Crystals of space group R3c: minimum direct gaps

For this part of the report we calculated the minimum direct gaps of 6 crystals of space group R3c using G0W0@PBEsol in VASP 6.6.1, and the results are collected in the table. We did not relax the structures in this step. They had already been relaxed with PBEsol. We did not need any calculation for the mean atomic mass, because it comes straight from the formula.

```
crystal,mean atomic mass (u),minimum direct gap (eV)
GaInO3,46.5,3.213
LiTaO3,47.2,5.538
AlGaO3,28.9,6.260
ScGaO3,32.5,5.657
ScBiO3,60.4,4.085
ScAlO3,24.0,7.486
```

Looking at the minimum direct gap, the two ends are ScAlO3 (7.486 eV) and GaInO3 (3.213 eV). Crystals with a higher mean atomic mass mostly have a smaller minimum direct gap. One case that goes against this is LiTaO3 compared with GaInO3. With a mean atomic mass of 47.2 u against 46.5 u, LiTaO3 has the higher mean atomic mass, but its minimum direct gap of 5.538 eV is larger than the 3.213 eV of GaInO3. GaInO3 and LiTaO3 have nearly the same mean atomic mass (46.5 u and 47.2 u), but their minimum direct gaps are clearly different (3.213 eV and 5.538 eV).